**Maximum atomic spin moments across crystals that contain oxygen**

This entry collects maximum atomic spin moments of 11 crystals that contain oxygen. We calculated everything with PBE+U, using VASP 6.6.1. The mean atomic mass doesn't depend on the calculations at all. It follows from the formula.

<table>
<tr><th>crystal</th><th>structure</th><th>mean atomic mass (u)</th><th>max. spin moment of an atom (μB)</th></tr>
<tr><td>Na11Mn2Tl3O9</td><td>P3</td><td>44.80</td><td>4.50</td></tr>
<tr><td>Ba4In2Ni2O9</td><td>Fmmm</td><td>61.20</td><td>1.60</td></tr>
<tr><td>Sr2FeOsO6</td><td>I4/mmm</td><td>51.73</td><td>4.24</td></tr>
<tr><td>EuAl2B2O7</td><td>R-3c</td><td>28.29</td><td>6.74</td></tr>
<tr><td>GdVTlO4</td><td>Pnma</td><td>68.08</td><td>6.85</td></tr>
<tr><td>Mn3Fe4SnO12</td><td>C2/m</td><td>34.94</td><td>4.28</td></tr>
<tr><td>Li5GdO4</td><td>Pmmn</td><td>25.59</td><td>6.85</td></tr>
<tr><td>Rb3FeAs2O8</td><td>C2/m</td><td>42.15</td><td>4.34</td></tr>
<tr><td>Sr6VMn3O14</td><td>Amm2</td><td>40.23</td><td>3.47</td></tr>
<tr><td>LiVOF2</td><td>C2/c</td><td>22.38</td><td>1.90</td></tr>
<tr><td>CoSbO3</td><td>R3</td><td>45.74</td><td>2.77</td></tr>
</table>

Mean atomic mass and maximum atomic spin moment look unrelated in this set, at least as far as we can tell from the table.